### Crystals that contain zinc compared by minimum direct gap, effective electron mass and effective hole mass

For a first look at crystals that contain zinc, the table shows the minimum direct gap, effective electron mass and effective hole mass of 12 of them, as calculated with GLLB-SC in GPAW 26.7.0. A different method, HSE06, was used earlier to relax the crystal structures. You do not need a calculation for the mean atomic mass: it comes straight from the formula.

```
crystal	minimum direct gap (eV)	electron mass (mₑ)	mean atomic mass (u)	hole mass (mₑ)
MgZnPbSe3 (P3m1)	2.57	0.66	88.97	0.73
ZnBePbSe3 (P3m1)	1.81	0.62	86.42	0.46
ZnSnPbSe3 (P3m1)	2.04	0.61	104.70	0.60
ZnGeO3 (R-3)	4.71	0.28	37.20	2.32
ZnCdPbSe3 (P3m1)	2.21	0.23	103.65	0.69
ZnS (P6_3mc)	3.57	0.20	48.72	0.45
Mg2ZnCdTe4 (Cm)	2.45	0.17	92.10	0.44
ZnHgPbSe3 (P3m1)	1.44	0.16	118.35	0.63
ZnTe (wurtzite)	1.89	0.10	96.49	0.26
ZnSnP2 (I-42d)	1.65	0.10	61.51	0.19
ZnTe (zinc blende)	1.87	0.09	96.49	0.21
ZnTe (P6_422)	0.74	0.06	96.49	0.12
```

- There is a tendency here: a larger effective electron mass usually goes along with a larger effective hole mass.
- Here is one case that does not fit: the effective electron mass is 0.62 mₑ for ZnBePbSe3 and 0.23 mₑ for ZnCdPbSe3, while the effective hole mass is 0.46 mₑ for ZnBePbSe3 and 0.69 mₑ for ZnCdPbSe3, so ZnBePbSe3 has the smaller effective hole mass of the two.
- ZnS and ZnHgPbSe3 are another exception: ZnS has the larger effective electron mass (0.20 mₑ against 0.16 mₑ), yet its effective hole mass is smaller than that of ZnHgPbSe3 (0.45 mₑ against 0.63 mₑ).
- The largest effective hole mass belongs to ZnGeO3 (2.32 mₑ), and the smallest to ZnTe (P6_422) (0.12 mₑ).
- On average, the effective hole mass is 0.26 mₑ for the 4 crystals that contain tellurium and 0.76 mₑ for the remaining ones.